This table gives minimum direct gaps for 7 crystals of space group P4/nmm. None of these values are measured. They come from r2SCAN+D3(BJ) calculations carried out in VASP. Structural relaxation was done beforehand with PBE+D3(BJ). No calculation was needed for the mean atomic mass, since it follows from the formula.

| crystal | mean atomic mass (u) | minimum direct gap (eV) |
|---|---|---|
| LaBiS2O | 86 | 1.10 |
| SnPbO2 | 89 | 1.94 |
| BaPbF4 | 70 | 4.61 |
| Bi2S2O | 100 | 1.09 |
| CaGeF4 | 31 | 4.64 |
| CaCdF4 | 38 | 3.37 |
| SrPbF4 | 62 | 4.67 |

The minimum direct gap is largest for SrPbF4 (4.67 eV) and smallest for Bi2S2O (1.09 eV). The minimum direct gap and the mean atomic mass tend to move in opposite directions here: a larger minimum direct gap usually comes with a lower mean atomic mass. Compare SnPbO2 with LaBiS2O. Although SnPbO2 has the larger minimum direct gap (1.94 eV versus 1.10 eV), its mean atomic mass of 89 u is higher than the 86 u of LaBiS2O.